Listed below are 18 crystals of four elements together with their maximum zone-centre phonon frequency without LO shift, formation energy, minimum optical phonon frequency and Debye temperature. These values were obtained from MACE-MPA-0 calculations in MACE.

| crystal | max. phonon at Γ, no LO shift (cm⁻¹) | formation energy (eV/atom) | min. optical phonon at Γ (cm⁻¹) | elastic Debye temperature (K) |
|---|---|---|---|---|
| Sr2HfGeO6 (Fm-3m) | 778.0 | -2.987 | -95 | 541.3 |
| Ba2TiRuO6 (C2/m) | 611.8 | -2.360 | -251 | 440.7 |
| TiSiSn2O8 (Cmm2) | 788.7 | -2.337 | 132 | 666.1 |
| NaLaSn2O6 (Pmm2) | 724.8 | -2.236 | 59 | 478.2 |
| LaTlSeS (R3m) | 195.1 | -1.505 | 37 | 183.8 |
| InCuSn2O6 (R3) | 565.4 | -1.497 | 79 | 375.2 |
| ZrHfNb2N4 (Pmm2) | 637.0 | -1.411 | 142 | 613.4 |
| ZrNb2VN4 (P3m1) | 606.2 | -1.190 | 112 | 687.6 |
| HfCrAlN3 (I4mm) | 603.1 | -1.067 | 122 | 567.9 |
| Al2GaP2N (P3m1) | 650.2 | -0.586 | 92 | 484.5 |
| TaNbCS (Imm2) | 386.3 | -0.541 | 94 | 425.0 |
| MgAg2SiSe4 (I-4) | 364.2 | -0.532 | 19 | 188.5 |
| CoNiPdSi6 (P3m1) | 355.8 | -0.343 | 51 | 404.6 |
| Pd3Rh3Bi5Sb (Cm) | 156.6 | -0.304 | 40 | 197.4 |
| GaInSbP (Pmm2) | 294.8 | -0.181 | 62 | 239.0 |
| Hg4Te2SeS (P3m1) | 219.5 | -0.160 | 20 | 142.5 |
| FeCo2Ni4Pt (P4mm) | 236.8 | -0.054 | 113 | 438.5 |
| Al2GaB3As6 (P3m1) | 451.1 | 0.019 | 41 | 353.6 |

The highest Debye temperature in the table belongs to ZrNb2VN4 (687.6 K). The lowest belongs to Hg4Te2SeS (142.5 K). In general, crystals with a higher maximum zone-centre phonon frequency without LO shift also have a higher Debye temperature, although the relation is not strict.

One exception is Sr2HfGeO6, compared with ZrNb2VN4. Although the maximum zone-centre phonon frequency without LO shift of Sr2HfGeO6 is higher (778.0 cm⁻¹ against 606.2 cm⁻¹), its Debye temperature (541.3 K) is lower than that of ZrNb2VN4 (687.6 K). The comparison of Al2GaB3As6 with FeCo2Ni4Pt also runs counter to the tendency, since Al2GaB3As6 has a higher maximum zone-centre phonon frequency without LO shift than FeCo2Ni4Pt, 451.1 cm⁻¹ against 236.8 cm⁻¹, but its Debye temperature of 353.6 K is lower than the 438.5 K found for FeCo2Ni4Pt. Ba2TiRuO6 and ZrNb2VN4 have almost equal maximum zone-centre phonon frequencies without LO shift, 611.8 cm⁻¹ and 606.2 cm⁻¹. Their Debye temperatures, however, are clearly different: 440.7 K and 687.6 K.

Where a frequency in this table is negative, it represents an imaginary mode. A structure with such a mode is not stable in this form.